### Calculated defect formation energy, maximum shift of a host atom and maximum gap near the Fermi level across point defects in crystals that contain hafnium

We run GPAW 26.7.0 with PBE+D3(BJ) on 9 point defects in crystals that contain hafnium and report their calculated defect formation energy, maximum shift of a host atom and maximum gap near the Fermi level in the table.

| crystal | crystal structure | defect | defect formation energy (eV) | max. shift of a host atom (Å) | max. gap near the Fermi level (eV) |
|---|---|---|---|---|---|
| Hf3Se2S4 | P3m1 | Se-on-S antisite (site 3 of 4), cell of 36 atoms | 0.59 | 0.039 | 0.40 |
| Hf2Se3S | P-3m1 | Se-on-S antisite, cell of 36 atoms | 0.55 | 0.046 | 0.24 |
| HfTiSn2S8 | P3m1 | S-on-Sn antisite (site 2 of 2), cell of 36 atoms | 2.56 | 0.117 | 0.45 |
| ZrHfSe2S2 | Pm | H interstitial, cell of 25 atoms | 0.71 | 0.144 | 0.42 |
| ZrHfSn2S8 | P3m1 | H interstitial, cell of 37 atoms | 0.60 | 0.201 | 0.70 |
| HfTiCl8 | P2 | Cl vacancy (site 3 of 4), cell of 29 atoms | 2.33 | 0.474 | 2.30 |
| HfSeS | P3m1 | Hf vacancy (site 1 of 4), cell of 35 atoms | 7.31 | 0.949 | 0.20 |
| HfS2 | CdI2 type | S interstitial, −3% biaxial strain in the (0001) plane, cell of 28 atoms | 4.59 | 1.045 | 0.58 |
| Hf2SeS3 | P3m1 | Se interstitial, cell of 25 atoms | 2.00 | 1.192 | 0.58 |

The maximum shift of a host atom ranges from 0.039 Å for the Se-on-S antisite in Hf3Se2S4 to 1.192 Å for the Se interstitial in Hf2SeS3. Where the defect formation energy is higher, the maximum shift of a host atom is usually larger too. The S-on-Sn antisite in HfTiSn2S8 and the H interstitial in ZrHfSn2S8 run against this tendency: the S-on-Sn antisite in HfTiSn2S8 has the higher defect formation energy of the two (2.56 eV against 0.60 eV), yet its maximum shift of a host atom, 0.117 Å, is smaller than that of the H interstitial in ZrHfSn2S8, 0.201 Å. The energies given are for neutral defects and for exchange of atoms with the pure elements.